We calculated the band gap, effective hole mass, effective electron mass and formation energy for 11 crystals of space group Cmcm with PBE in VASP, and the results are listed below.

| crystal | band gap (eV) | hole mass (mₑ) | electron mass (mₑ) | formation energy (eV/atom) |
|---|---|---|---|---|
| Li4SiO4 | 5.31 | 2.79 | 0.616 | -2.389 |
| BaCaZr2O6 | 3.46 | 2.37 | 0.668 | -3.285 |
| BaZr2PbO6 | 3.03 | 0.83 | 0.656 | -2.904 |
| CsAgCl2 | 2.34 | 1.50 | 0.395 | -1.248 |
| TlPbI3 | 2.16 | 0.81 | 0.370 | -0.780 |
| MnSO4 | 1.52 | 1.27 | 1.959 | -1.447 |
| CsCaYTe3 | 1.46 | 0.99 | 0.849 | -1.345 |
| KLiZrS3 | 1.36 | 0.48 | 0.598 | -1.499 |
| SrCuBiSe3 | 1.13 | 1.32 | 0.273 | -0.850 |
| Ag2SiO3 | 1.02 | 1.16 | 0.646 | -1.398 |
| BaCaZnN2 | 0.73 | 0.87 | 0.377 | -0.508 |

Crystals with a larger effective electron mass mostly have a lower formation energy. Here is one case that does not fit: the effective electron mass is 0.849 mₑ for CsCaYTe3 and 0.616 mₑ for Li4SiO4, while the formation energy is -1.345 eV/atom for CsCaYTe3 and -2.389 eV/atom for Li4SiO4, so CsCaYTe3 has the higher formation energy of the two.

Averaged over the 5 crystals that contain oxygen, the effective electron mass is 0.909 mₑ. Over all the others, it is 0.477 mₑ. The largest effective electron mass belongs to MnSO4 (1.959 mₑ), and the smallest to SrCuBiSe3 (0.273 mₑ). The effective electron mass is almost equal for BaZr2PbO6 (0.656 mₑ) and Ag2SiO3 (0.646 mₑ). Their formation energy, however, differs clearly, with -2.904 eV/atom for BaZr2PbO6 and -1.398 eV/atom for Ag2SiO3. Keep in mind that band gaps calculated with PBE are usually smaller than measured ones.